The following table holds calculated electron affinity, surface energy, mean nearest-neighbour distance and minimum direct gap for 10 films that contain zinc. We run all calculations with r2SCAN in VASP.

```json
[
  {"crystal": "ZnSnSb2(110)", "crystal structure": "I-42d", "film": "8.9 Å", "electron affinity (eV)": 4.5, "surface energy (J/m²)": 0.54, "mean nearest-neighbour distance (Å)": 2.681, "minimum direct gap (eV)": 0.8},
  {"crystal": "ZnCdHgTe3(100)", "crystal structure": "Imm2", "film": "4.5 Å", "electron affinity (eV)": 3.5, "surface energy (J/m²)": 0.20, "mean nearest-neighbour distance (Å)": 2.676, "minimum direct gap (eV)": 1.9},
  {"crystal": "Zn2TeSe(11-20)", "crystal structure": "P3m1", "film": "8.4 Å", "electron affinity (eV)": 3.4, "surface energy (J/m²)": 0.26, "mean nearest-neighbour distance (Å)": 2.454, "minimum direct gap (eV)": 2.4},
  {"crystal": "MgZnSe2(110)", "crystal structure": "I-42d", "film": "6.2 Å", "electron affinity (eV)": 3.2, "surface energy (J/m²)": 0.51, "mean nearest-neighbour distance (Å)": 2.426, "minimum direct gap (eV)": 2.9},
  {"crystal": "ZnSe(10-10)", "crystal structure": "wurtzite", "film": "14.0 Å", "electron affinity (eV)": 3.8, "surface energy (J/m²)": 0.38, "mean nearest-neighbour distance (Å)": 2.411, "minimum direct gap (eV)": 2.2},
  {"crystal": "Zn3TeSeS(100)", "crystal structure": "Imm2", "film": "8.1 Å", "electron affinity (eV)": 3.5, "surface energy (J/m²)": 0.36, "mean nearest-neighbour distance (Å)": 2.386, "minimum direct gap (eV)": 2.0},
  {"crystal": "ZnCdO2(11-20)", "crystal structure": "P3m1", "film": "10.1 Å", "electron affinity (eV)": 4.8, "surface energy (J/m²)": 0.80, "mean nearest-neighbour distance (Å)": 1.991, "minimum direct gap (eV)": 1.0},
  {"crystal": "CaZnF4(001)", "crystal structure": "I4_1/a", "film": "8.2 Å", "electron affinity (eV)": 2.8, "surface energy (J/m²)": 0.61, "mean nearest-neighbour distance (Å)": 1.978, "minimum direct gap (eV)": 5.8},
  {"crystal": "Ta2ZnO6(100)", "crystal structure": "P4_2/mnm", "film": "4.7 Å", "electron affinity (eV)": 4.0, "surface energy (J/m²)": 1.08, "mean nearest-neighbour distance (Å)": 1.871, "minimum direct gap (eV)": 3.9},
  {"crystal": "Zn2AgBO4(100)", "crystal structure": "I-42m", "film": "9.5 Å", "electron affinity (eV)": 5.5, "surface energy (J/m²)": 1.51, "mean nearest-neighbour distance (Å)": 1.703, "minimum direct gap (eV)": 1.1}
]
```

In most cases, a larger electron affinity goes together with a smaller minimum direct gap. The tendency does not hold for Ta2ZnO6(100) and ZnCdHgTe3(100). With 4.0 eV against 3.5 eV, Ta2ZnO6(100) has the larger electron affinity, yet its minimum direct gap (3.9 eV) is larger than that of ZnCdHgTe3(100) (1.9 eV). Zn2AgBO4(100) shows the largest electron affinity in the table, at 5.5 eV, while CaZnF4(001) has the smallest, at 2.8 eV.